Table of mean nearest-neighbour distance, maximum zone-centre phonon frequency without LO shift and formation energy for crystals that contain nickel

The table below lists the mean nearest-neighbour distance, maximum zone-centre phonon frequency without LO shift and formation energy of 13 crystals that contain nickel. All values were calculated with PBEsol in the unnamed plane-wave code.

```
crystal                mean nearest-neighbour distance (Å)  max. phonon at Γ, no LO shift (cm⁻¹)  formation energy (eV/atom)
NiPdSn (I4/mmm)                                      2.647                                225.30                      -0.305
NiW (R-3m)                                           2.646                                231.81                       0.229
Ni3Sn2Sb2 (C2/m)                                     2.575                                243.68                      -0.248
NiSb (NiAs type)                                     2.564                                266.08                      -0.307
NiRu (P4/mmm)                                        2.559                                241.43                       0.164
TiAlNiRu (P4mm)                                      2.554                                411.20                      -0.668
Ni5Sn (R32)                                          2.507                                283.61                      -0.086
Al3NiCu2 (P-3m1)                                     2.501                                335.24                      -0.370
VNi2 (Immm)                                          2.488                                278.17                      -0.268
Al3CoNiRu (P3m1)                                     2.474                                378.55                      -0.649
TaNiSi (half-Heusler)                                2.429                                309.50                      -0.381
Ni4Si3Ge (Pm)                                        2.277                                401.28                      -0.528
NiAgO2 (R-3m)                                        1.969                                564.02                      -0.622
```

I found that a larger mean nearest-neighbour distance usually went together with a lower maximum zone-centre phonon frequency without LO shift. TiAlNiRu and TaNiSi went against this. With 2.554 Å, TiAlNiRu had a larger mean nearest-neighbour distance than TaNiSi, which had 2.429 Å. Even so, the maximum zone-centre phonon frequency without LO shift of TiAlNiRu, 411.20 cm⁻¹, was higher than that of TaNiSi, 309.50 cm⁻¹. The mean nearest-neighbour distance ranged from 1.969 Å for NiAgO2 to 2.647 Å for NiPdSn.